The change in volume per atom and maximum gap near the Fermi level of point defects in crystals that contain nitrogen

What follows is a table of 6 point defects in crystals that contain nitrogen. For each, the change in volume per atom and maximum gap near the Fermi level come from calculations with rVV10, carried out in the unnamed code.

```
crystal  crystal structure                      defect  change in volume (%)  max. gap near the Fermi level (eV)
AgNO2                 Imm2   S-doped, cell of 32 atoms                   1.2                                 0.5
PdN2O6              P2_1/c  Ge-doped, cell of 36 atoms                   4.3                                 0.6
AlB5N6                  Cm  Se-doped, cell of 36 atoms                   3.9                                 0.8
AlB6N7                  R3   C-doped, cell of 56 atoms                   1.0                                 2.2
HgCN2               P2_1/c                      25% Zn                  -7.1                                 1.7
BN                   P-6m2   O-doped, cell of 48 atoms                  -0.6                                 3.9
```

As a rule of thumb, the maximum gap near the Fermi level runs against the change in volume per atom here. A crystal whose change in volume per atom is larger mostly has a maximum gap near the Fermi level that is smaller. One exception is Ge-doped PdN2O6. Its change in volume per atom of 4.3 % is larger than the 1.2 % of S-doped AgNO2, but its maximum gap near the Fermi level, at 0.6 eV, is larger than that of S-doped AgNO2, at 0.5 eV. The maximum gap near the Fermi level ranges from 0.5 eV for S-doped AgNO2 up to 3.9 eV for O-doped BN.